The table lists the formation energy, density and lattice parameter a of 9 crystals of space group Im-3m that contain copper, calculated with PET-OMat-S in UPET.

```
crystal    formation energy (eV/atom)  density (g/cm³)  a (Å)
Al12CuPt3                     -0.3631             6.69  7.844
Al12Cu3Pt                     -0.1351             4.90  7.835
Y3ScCu4                       -0.2379             5.88  6.837
Zr3Cu4Pd                      -0.1132             8.03  6.401
ZrCu4Pd3                      -0.1491             9.61  6.123
Zn4Cr3Cu                       0.2238             7.02  6.105
Zn4CuRe3                       0.4490            13.09  6.075
Mn3Zn4Cu                       0.0121             7.52  6.003
Zn4Fe3Cu                       0.0816             8.06  5.878
```

A higher formation energy mostly goes with a smaller lattice parameter a, though not in every case. The trend does not hold for Zn4Cr3Cu and Mn3Zn4Cu, among others: Zn4Cr3Cu has the higher formation energy of the two (0.2238 eV/atom against 0.0121 eV/atom) but a larger lattice parameter a (6.105 Å against 6.003 Å). Zn4CuRe3 and Zn4Fe3Cu likewise deviate from the trend. With 0.4490 eV/atom, the formation energy of Zn4CuRe3 is higher than the 0.0816 eV/atom of Zn4Fe3Cu, but the lattice parameter a of Zn4CuRe3 is larger: 6.075 Å against 5.878 Å. The largest lattice parameter a in the table belongs to Al12CuPt3 (7.844 Å), the smallest lattice parameter a to Zn4Fe3Cu (5.878 Å).